The table lists the density of states near the Fermi level and net spin moment per atom of 9 films with (110) faces that contain nickel, calculated with PBEsol in VASP. Structure relaxation had been done beforehand with PBE.

```
crystal          crystal structure                     film  DOS within 0.2 eV of the Fermi level (states/eV per atom)  net moment per atom (μB)
MnNiAs(110)           half-Heusler                   10.0 Å                                                        0.4                       1.3
MnAl2Ni(110)                P4/mmm                    7.9 Å                                                        0.5                       0.7
Al5Fe2Ni7(110)                   –  14 Å, Fe at the surface                                                        0.7                       0.5
FeCoNi2Si4(110)                  –   9 Å, Fe at the surface                                                        0.7                       0.2
BeFeNi2(110)                P4/mmm                    7.2 Å                                                        0.8                       0.8
MnFe2Ni(110)                  Pmmm                    4.1 Å                                                        1.1                       2.5
CoNiPt2(110)                  Pmmm                    8.7 Å                                                        1.3                       0.9
Ni2AuIr(110)                  Pmmm                    8.7 Å                                                        1.5                       0.3
Ni2PdPt(110)                  Pmmm                    8.7 Å                                                        1.7                       0.6
```

At 2.5 μB, the net spin moment per atom of MnFe2Ni(110) is the largest in the table. At 0.2 μB, that of FeCoNi2Si4(110) is the smallest. No consistent trend connects the densities of states near the Fermi level to the net spin moments per atom in this set. The 3 crystals that contain manganese have a mean net spin moment per atom of 1.5 μB, the others one of 0.6 μB.